Each of the 10 crystals of space group P-3m1 below appears with its elastic constant C44 and transverse speed of sound, computed with SevenNet-l3i5 in SevenNet.

```json
[
  {"crystal": "Cu5AuSn6", "C44 (GPa)": 28.3, "transverse speed of sound (km/s)": 1.47},
  {"crystal": "SrHfI2", "C44 (GPa)": 29.1, "transverse speed of sound (km/s)": 1.86},
  {"crystal": "SrZrI2", "C44 (GPa)": 29.3, "transverse speed of sound (km/s)": 1.97},
  {"crystal": "Ni2Pd", "C44 (GPa)": 54.0, "transverse speed of sound (km/s)": 2.56},
  {"crystal": "YIn2BiO6", "C44 (GPa)": 57.8, "transverse speed of sound (km/s)": 2.67},
  {"crystal": "Co2Ir", "C44 (GPa)": 109.0, "transverse speed of sound (km/s)": 2.84},
  {"crystal": "Hf3Ta3Al6C10", "C44 (GPa)": 116.4, "transverse speed of sound (km/s)": 3.59},
  {"crystal": "TaNbN2", "C44 (GPa)": 162.6, "transverse speed of sound (km/s)": 3.89},
  {"crystal": "Hf3Nb3Al6C10", "C44 (GPa)": 120.8, "transverse speed of sound (km/s)": 4.05},
  {"crystal": "Hf3V3Al6C10", "C44 (GPa)": 132.1, "transverse speed of sound (km/s)": 4.28}
]
```

Crystals with a higher elastic constant C44 mostly have a higher transverse speed of sound as well. For TaNbN2 and Hf3Nb3Al6C10, the tendency is reversed. Although TaNbN2 has the higher elastic constant C44 (162.6 GPa against 120.8 GPa), its transverse speed of sound of 3.89 km/s is lower than that of Hf3Nb3Al6C10, 4.05 km/s. Replacing one element by the next heavier member of its group lowers the elastic constant C44 each time: Hf3V3Al6C10 132.1 GPa, Hf3Nb3Al6C10 120.8 GPa, Hf3Ta3Al6C10 116.4 GPa. The 3 crystals that contain carbon have a mean elastic constant C44 of 123.1 GPa, while the others average 67.2 GPa.